# Calculated density of states near the Fermi level and work function for films with (110) faces

Here are 11 films with (110) faces together with their density of states near the Fermi level and work function. These values are calculated, not measured: the method is PBE, and the program is PySCF 2.15.1. All crystal structures were first relaxed with PBEsol, and the calculations were then done on those structures.

| crystal | crystal structure | film | DOS within 0.2 eV of the Fermi level (states/eV per atom) | work function (eV) |
|---|---|---|---|---|
| B3SbP2(110) | – | 10 Å, Sb at the surface | 0.181 | 3.9 |
| Au(110) | bcc | 4.6 Å | 0.313 | 5.3 |
| CdAgSb(110) | half-Heusler | 6.9 Å | 0.401 | 4.5 |
| NbC(110) | rock salt | 12.6 Å | 0.439 | 3.9 |
| LaSb(110) | rock salt | 6.8 Å | 0.544 | 3.5 |
| W(110) | bcc | 8.9 Å | 0.732 | 4.9 |
| TiOs(110) | CsCl type | 6.5 Å | 0.817 | 4.6 |
| Ta2Au(110) | – | 14 Å, Au at the surface | 1.005 | 4.4 |
| IrRu(110) | P4/mmm | 11.4 Å | 1.174 | 5.4 |
| Ti2HgSn(110) | Pmmm | 4.8 Å | 1.218 | 4.2 |
| HfW(110) | CsCl type | 11.6 Å | 1.366 | 4.3 |

There is no obvious tendency linking work function and density of states near the Fermi level among these crystals. If we sort by work function, IrRu(110) comes out on top with 5.4 eV and LaSb(110) ends up last with 3.5 eV. Among the crystals, 3 contain antimony. Their work function averages 4.0 eV, and that of the other crystals averages 4.6 eV.